# Volume per atom and density of crystals of three elements

The volume per atom and density given here for 12 crystals of three elements were calculated, with revPBE as the method and SIESTA as the code. The mean atomic mass is not a result of the calculations. It follows directly from the formula.

```
crystal,volume per atom (Å³),mean atomic mass (u),density (g/cm³)
In2AsP (P3m1),28.9,83.88,4.819
Al5Sb3As2 (I-4m2),28.2,65.00,3.834
CuPdSn8 (C222),25.8,111.96,7.214
Ti2GeO6 (C222),19.5,29.37,2.499
MgTl2C2 (P-3m1),18.4,91.42,8.248
TiWO5 (I4mm),18.0,44.53,4.109
Sc2GaN3 (Cmc2_1),13.2,33.61,4.241
LiNbO3 (R-3),11.9,29.57,4.139
Si2GeN4 (Pm),11.5,26.40,3.805
Nb2CN (P4/mmm),11.2,52.96,7.866
GaAl3N4 (P-43m),11.1,25.84,3.878
Si5GeN8 (I-4),10.2,23.22,3.772
```

In most cases, the crystal with the higher density also has the higher mean atomic mass. Against the tendency, the mean atomic mass of Sc2GaN3 is lower than that of Al5Sb3As2 (33.61 u against 65.00 u), even though Sc2GaN3 has the higher density (4.241 g/cm³ against 3.834 g/cm³). Comparing Al5Sb3As2 with Sc2GaN3, the heavier atoms belong to Al5Sb3As2, but so does the larger volume per atom (28.2 Å³ against 13.2 Å³). Density is mean atomic mass over volume per atom, and here the volume wins, so Al5Sb3As2 is the less dense of the two. The highest density belongs to MgTl2C2, at 8.248 g/cm³. The lowest belongs to Ti2GeO6, at 2.499 g/cm³.